### Table of effective electron mass, elastic constant C13 and effective hole mass for crystals of two elements

This table collects the effective electron mass, elastic constant C13 and effective hole mass of 9 crystals of two elements. The values come from LDA calculations carried out in CP2K 2026.2.

```
crystal  structure  electron mass (mₑ)  C13 (GPa)  hole mass (mₑ)
CdTe      wurtzite               0.056      30.53           0.156
SiSn      wurtzite               0.121      26.31           0.135
In2Te5        I4/m               0.310      10.66           0.281
BP        wurtzite               0.331      24.92           0.375
MoTe2     P6_3/mmc               0.478      14.17           1.201
AlAs      wurtzite               0.293      35.87           0.300
MoSe2     P6_3/mmc               0.518      13.46           0.865
CdSe      wurtzite               0.043      40.42           0.131
SiGe      wurtzite               0.263      29.29           0.192
```

At the two ends of the range in elastic constant C13 stand CdSe, with 40.42 GPa, and In2Te5, with 10.66 GPa. Crystals with a higher elastic constant C13 tend to have a smaller effective electron mass. An exception is MoTe2. With a higher elastic constant C13 than In2Te5 (14.17 GPa and 10.66 GPa), it has the larger effective electron mass (0.478 mₑ and 0.310 mₑ).